The table lists band gap and effective electron mass for 11 crystals that contain lanthanum. All values were calculated with WC in SIESTA. These calculations start from structures relaxed with PBEsol.

```
crystal,structure,band gap (eV),electron mass (mₑ)
KLaZrHfO6,F-43m,2.61,2.3
LaYSc2O6,P3m1,3.24,1.5
La2Ti2O7,Cmc2_1,2.76,1.4
LaAs3O8,Cm,1.80,1.3
LaScAl2O6,I-42m,3.10,1.3
BaLa2HfO6,P2_1/c,3.65,0.7
La2YAlO6,P4/mmm,1.74,0.6
NaLaTi2O6,P4/mmm,1.91,0.6
LaScIn2O6,P-3m1,1.86,0.3
LaYGa2O6,P3m1,1.22,0.3
LaYIn2O6,P3m1,1.45,0.3
```

Where the band gap is larger, the effective electron mass is usually larger too. Compare BaLa2HfO6 with KLaZrHfO6. The band gap of BaLa2HfO6 is larger: 3.65 eV against 2.61 eV. The effective electron mass of BaLa2HfO6 is smaller: 0.7 mₑ against 2.3 mₑ. Of the crystals in the table, BaLa2HfO6 has the largest band gap, at 3.65 eV. The smallest band gap belongs to LaYGa2O6, at 1.22 eV.

Calculations of this kind do not show whether all of these crystals can be made. Some of them exist only on paper.